Using FLEUR MaX-R8.1 with LDA, the density of states near the Fermi level and Fermi velocity were calculated for each of 19 crystals that contain selenium, and the table records the results. The calculations started from structures that had been relaxed with PBE+D3(BJ).

```json
[
  {"crystal": "NbSe2 (R3m)", "DOS within 0.2 eV of the Fermi level (states/eV per atom)": 0.87, "mean Fermi velocity (×10⁵ m/s)": 2.6},
  {"crystal": "GaSe (rock salt)", "DOS within 0.2 eV of the Fermi level (states/eV per atom)": 0.40, "mean Fermi velocity (×10⁵ m/s)": 10.3},
  {"crystal": "CuSe (rock salt)", "DOS within 0.2 eV of the Fermi level (states/eV per atom)": 0.50, "mean Fermi velocity (×10⁵ m/s)": 8.5},
  {"crystal": "AuSe (NiAs type)", "DOS within 0.2 eV of the Fermi level (states/eV per atom)": 0.66, "mean Fermi velocity (×10⁵ m/s)": 5.3},
  {"crystal": "PtTeSe (P3m1)", "DOS within 0.2 eV of the Fermi level (states/eV per atom)": 0.34, "mean Fermi velocity (×10⁵ m/s)": 5.4},
  {"crystal": "TiSe2 (CdI2 type)", "DOS within 0.2 eV of the Fermi level (states/eV per atom)": 0.33, "mean Fermi velocity (×10⁵ m/s)": 4.2},
  {"crystal": "ZrSeS (R3m)", "DOS within 0.2 eV of the Fermi level (states/eV per atom)": 0.18, "mean Fermi velocity (×10⁵ m/s)": 1.8},
  {"crystal": "ZnSe (rock salt)", "DOS within 0.2 eV of the Fermi level (states/eV per atom)": 0.31, "mean Fermi velocity (×10⁵ m/s)": 5.2},
  {"crystal": "GeSe2 (CdI2 type)", "DOS within 0.2 eV of the Fermi level (states/eV per atom)": 0.34, "mean Fermi velocity (×10⁵ m/s)": 3.5},
  {"crystal": "TaSe2 (R3m)", "DOS within 0.2 eV of the Fermi level (states/eV per atom)": 0.80, "mean Fermi velocity (×10⁵ m/s)": 2.7},
  {"crystal": "TaSe2 (CdI2 type)", "DOS within 0.2 eV of the Fermi level (states/eV per atom)": 0.49, "mean Fermi velocity (×10⁵ m/s)": 5.7},
  {"crystal": "InSe (P6_3/mmc)", "DOS within 0.2 eV of the Fermi level (states/eV per atom)": 0.51, "mean Fermi velocity (×10⁵ m/s)": 6.0},
  {"crystal": "HfTeSe (P3m1)", "DOS within 0.2 eV of the Fermi level (states/eV per atom)": 0.24, "mean Fermi velocity (×10⁵ m/s)": 4.3},
  {"crystal": "NbSe2 (R-3m)", "DOS within 0.2 eV of the Fermi level (states/eV per atom)": 0.59, "mean Fermi velocity (×10⁵ m/s)": 4.7},
  {"crystal": "SnSeS (R3m)", "DOS within 0.2 eV of the Fermi level (states/eV per atom)": 0.33, "mean Fermi velocity (×10⁵ m/s)": 5.9},
  {"crystal": "ScSe (zinc blende)", "DOS within 0.2 eV of the Fermi level (states/eV per atom)": 0.70, "mean Fermi velocity (×10⁵ m/s)": 4.0},
  {"crystal": "TaSe2 (R-3m)", "DOS within 0.2 eV of the Fermi level (states/eV per atom)": 0.53, "mean Fermi velocity (×10⁵ m/s)": 5.3},
  {"crystal": "AuSe (wurtzite)", "DOS within 0.2 eV of the Fermi level (states/eV per atom)": 0.71, "mean Fermi velocity (×10⁵ m/s)": 4.9},
  {"crystal": "InSe (rock salt)", "DOS within 0.2 eV of the Fermi level (states/eV per atom)": 0.49, "mean Fermi velocity (×10⁵ m/s)": 8.6}
]
```

We found no clear connection between density of states near the Fermi level and Fermi velocity among these crystals.